### Density and refractive index for a set of crystals that contain oxygen

Using r2SCAN+D3(BJ) in the unnamed code, I worked out the density and refractive index for 11 crystals that contain oxygen, and these calculated values make up the table below.

```
crystal                    density (g/cm³)  long-wavelength refractive index
ScAuO2 (R-3m)                          8.3                               2.6
MgTiO3 (cubic perovskite)              3.6                               2.4
AlBiO3 (R3c)                           8.6                               2.3
KNbO3 (R3m)                            4.6                               2.2
La2MgSiO6 (R-3)                        6.5                               2.1
BaO (NiAs type)                        6.3                               2.0
Ba2SrO3 (Cmcm)                         6.0                               2.0
Th2SiGeO8 (I-4m2)                      6.9                               1.9
KNbO3 (R-3)                            4.0                               1.9
CaMgSn2O6 (R3)                         5.5                               1.9
Sr4CaO5 (I4/m)                         4.8                               1.9
```

I could not find a clear connection between the density and the refractive index in these results.